### Crystals with the cubic perovskite structure: lattice parameter a, maximum zone-centre phonon frequency without LO shift and minimum optical phonon frequency

Below, 16 crystals with the cubic perovskite structure are listed together with their lattice parameter a, maximum zone-centre phonon frequency without LO shift and minimum optical phonon frequency. All values were obtained from calculations with LDA in VASP.

| crystal | a (Å) | max. phonon at Γ, no LO shift (cm⁻¹) | min. optical phonon at Γ (cm⁻¹) |
|---|---|---|---|
| TiGeO3 | 3.8105 | 607 | -245.0 |
| LiCdCl3 | 5.0547 | 293 | -190.7 |
| TiSnO3 | 3.8706 | 524 | -185.1 |
| CsSnF3 | 4.6314 | 136 | -169.2 |
| PbTiO3 | 3.8895 | 509 | -132.5 |
| SnPbO3 | 4.0413 | 710 | -128.4 |
| NaCdCl3 | 5.0634 | 289 | -95.6 |
| SrGeS3 | 4.7246 | 303 | -84.0 |
| CsPbF3 | 4.7283 | 219 | -80.4 |
| NaMoS3 | 4.6591 | 374 | -58.5 |
| CsCdCl3 | 5.1273 | 261 | 48.7 |
| TaPbO3 | 4.0098 | 599 | 49.2 |
| SrTiO3 | 3.8616 | 559 | 52.0 |
| KZnF3 | 3.9817 | 467 | 128.9 |
| SiPbO3 | 3.6801 | 589 | 150.0 |
| LaAlO3 | 3.7429 | 702 | 163.7 |

Among the crystals listed, CsCdCl3 has the largest lattice parameter a, at 5.1273 Å, and SiPbO3 the smallest, at 3.6801 Å. A general tendency is observed for the lattice parameter a to fall as the maximum zone-centre phonon frequency without LO shift rises. The tendency is not followed by SnPbO3 and SrTiO3. Although the maximum zone-centre phonon frequency without LO shift of SnPbO3 is higher (710 cm⁻¹ against 559 cm⁻¹), its lattice parameter a is larger than that of SrTiO3 (4.0413 Å against 3.8616 Å). A similar exception is presented by LiCdCl3 in comparison with CsSnF3. Although a higher maximum zone-centre phonon frequency without LO shift is computed for LiCdCl3 (293 cm⁻¹, against 136 cm⁻¹ for CsSnF3), a lattice parameter a of 5.0547 Å is obtained, which is larger than the value of 4.6314 Å for CsSnF3. The 3 crystals that contain cadmium have a mean lattice parameter a of 5.0818 Å, against 4.1255 Å for the remaining ones.

By convention, imaginary phonon frequencies are given as negative numbers in the table. A structure with such frequencies is not stable in the form considered.